## Table: maximum atomic spin moment, distance to the site's neighbours, change in volume per atom and density of states near the Fermi level of point defects in crystals that contain nickel

The table lists maximum atomic spin moment, distance to the site's neighbours, change in volume per atom and density of states near the Fermi level for 17 point defects in crystals that contain nickel, calculated with PBE in the unnamed code.

```
crystal,crystal structure,defect,max. spin moment of an atom (μB),mean distance to neighbours (Å),change in volume (%),DOS within 0.4 eV of the Fermi level (states/eV per atom)
MnNiTeSe,P3m1,11.1% P,3.68,2.271,-2.4,0.58
Fe2Ni2PdPt3,Cmmm,8.33% Au,3.22,2.727,0.5,0.94
Fe3CoNiPd,Amm2,16.7% Pt,2.86,2.612,0.1,0.93
FeNi4,I4/m,"Pt-doped, cell of 30 atoms",2.82,2.565,1.7,1.16
Fe6Co5Ni,Pmmm,20% Zn,2.78,2.535,1.8,0.92
Fe3Co2Ni,P4/mmm,25% Pt,2.78,2.602,1.5,0.89
Fe4Co3Ni,Im-3m,"Zn-doped, cell of 32 atoms",2.77,2.498,0.5,0.89
CrNiAs,P-62m,"P-doped, cell of 27 atoms",2.77,2.363,-1.5,0.56
Fe5Ni4Pt,Pmmm,12.5% Co,2.76,2.552,0.0,0.82
Fe3Co4Ni5,Pmmm,10% Ga,2.72,2.539,1.0,0.90
Fe3Ni4,R3m,8.33% Mo,2.54,2.553,0.4,1.24
MnNiP,P-62m,"S-doped, cell of 27 atoms",2.43,2.435,0.7,0.68
CoNiPdPt,Pmmm,25% Al,1.97,2.695,1.0,1.29
TaNb2Co8Ni,Pmm2,6.25% Mn,1.86,2.589,0.3,0.91
Fe2CoNiB4,Pm,"Mn-doped, cell of 32 atoms",1.31,2.139,0.4,0.56
NiPd,R-3m,25% Cd,0.83,2.789,3.9,1.32
Ni4Pd3,R-3m,16.7% Li,0.79,2.635,-1.5,1.40
```

The maximum atomic spin moment and the density of states near the Fermi level show no clear relation in this table. Of all entries, MnNiTeSe with 11.1% P has the largest maximum atomic spin moment at 3.68 μB, while Ni4Pd3 with 16.7% Li has the smallest at 0.79 μB. P-doped CrNiAs and Fe3Co4Ni5 with 10% Ga have nearly the same maximum atomic spin moment (2.77 μB and 2.72 μB), but their density of states near the Fermi level differs clearly: 0.56 states/eV per atom against 0.90 states/eV per atom.